### Density and volume per atom computed for crystals that contain silicon

For 8 crystals that contain silicon we compute the density and volume per atom with SevenNet-0, using SevenNet, and collect the results in the table below.

| crystal | structure | density (g/cm³) | volume per atom (Å³) |
|---|---|---|---|
| CoSi | rock salt | 5.950 | 12.1 |
| Zr2SiGeO8 | Cm | 4.343 | 13.1 |
| CoNiPd2Si2Ge2 | Pm | 7.819 | 14.1 |
| Ti4Si7Ge | C2 | 4.410 | 14.5 |
| TiIrSi | Pnma | 10.107 | 14.7 |
| Zr3Cu4Si2 | P-62m | 6.876 | 15.7 |
| Hf2SiC | R-3m | 10.449 | 15.8 |
| KLaSi2O6 | Pmn2_1 | 3.315 | 16.5 |

- The data reveal no systematic link between the volume per atom and the density.
- The density of a crystal equals the mean atomic mass divided by the volume per atom. With the mass in u and the volume in Å³, multiplying the quotient by 1.6605 gives the density in g/cm³.
- The volume per atom hardly separates Zr3Cu4Si2 from Hf2SiC (15.7 Å³ against 15.8 Å³), but the density does: 6.876 g/cm³ for Zr3Cu4Si2, 10.449 g/cm³ for Hf2SiC.